Table of basal-plane Drude plasma energy, mean nearest-neighbour distance and maximum zone-centre phonon frequency without LO shift for crystals of space group P3m1 that contain nitrogen

For 9 crystals of space group P3m1 that contain nitrogen, the table gives the basal-plane Drude plasma energy, mean nearest-neighbour distance and maximum zone-centre phonon frequency without LO shift as calculated with PBE using VASP. No calculation is needed for the mean atomic mass, which the formula fixes.

| crystal | basal-plane Drude plasma energy (eV) | mean nearest-neighbour distance (Å) | max. phonon at Γ, no LO shift (cm⁻¹) | mean atomic mass (u) |
|---|---|---|---|---|
| AlMoN2 | 3.5 | 1.92 | 721.5 | 37.7 |
| NbCrN2 | 3.8 | 1.94 | 594.8 | 43.2 |
| Al3PN2 | 2.5 | 1.98 | 688.5 | 23.3 |
| TaNbN | 5.6 | 2.17 | 533.8 | 96.0 |
| ZrWN | 4.7 | 2.18 | 538.2 | 96.4 |
| HfMoCN | 4.1 | 2.20 | 695.4 | 75.1 |
| NbMoCN | 3.5 | 2.21 | 638.0 | 53.7 |
| HfTiCN | 3.5 | 2.24 | 704.8 | 63.1 |
| HfNbCN | 2.7 | 2.28 | 704.0 | 74.4 |

Where the basal-plane Drude plasma energy is higher, the mean atomic mass is usually higher as well. One exception is NbCrN2. It has a higher basal-plane Drude plasma energy than HfNbCN, 3.8 eV against 2.7 eV, but a lower mean atomic mass, 43.2 u against 74.4 u. Such calculations leave open whether all of these crystals can be made. Several are known only on paper.